The densities of 17 crystals of three elements were computed with PBE in VASP. The table collects the results. The mean atomic mass is not a calculated result. It follows from the formula.

```
crystal,structure,mean atomic mass (u),density (g/cm³)
NbWMo2,Pm,117,11.87
ZrHf2Se6,P-3m1,102,7.20
AlW4C3,P6_3/mmc,100,13.51
AlGa6Sb7,R3m,93,5.12
AlWAs2,P3m1,90,8.17
SiGeSn2,P2/m,85,4.83
PtWS4,I-4,85,5.10
Li2AgBi,Heusler,83,7.23
K2ReBr6,Fm-3m,83,4.09
Co3Au3O8,R32,64,8.86
CaGa3Si,I4mm,55,4.51
Ti2InS3,P-3m1,51,4.36
LiSbO2,Pmma,40,4.70
Mg4Cd3O7,R-3m,39,5.72
Al5InN6,R32,28,4.25
Mg3CO,Cmme,20,2.36
CaB2C2,I4/mcm,17,2.66
```

In general, a higher mean atomic mass goes with a higher density, with some exceptions. The tendency does not hold for K2ReBr6 and Mg4Cd3O7. Although the mean atomic mass of K2ReBr6 is higher (83 u against 39 u), its density is lower (4.09 g/cm³ against 5.72 g/cm³).

K2ReBr6 is less dense than Mg4Cd3O7 despite its heavier atoms, because each atom takes up more room, at 33.5 Å³ against 11.3 Å³. AlGa6Sb7 and Co3Au3O8 are also an exception. AlGa6Sb7 has the higher mean atomic mass (93 u against 64 u), yet its density is lower (5.12 g/cm³ against 8.86 g/cm³). Density is the mean atomic mass divided by the volume per atom. For AlGa6Sb7, the volume per atom of 30.0 Å³ is above the 12.0 Å³ of Co3Au3O8. This more than offsets its heavier atoms, so AlGa6Sb7 is the less dense crystal. At 13.51 g/cm³, the density of AlW4C3 is the highest in the set. The density of Mg3CO is the lowest, at 2.36 g/cm³. For the 4 crystals that contain tungsten, the mean density is 9.66 g/cm³, against 5.07 g/cm³ for the rest.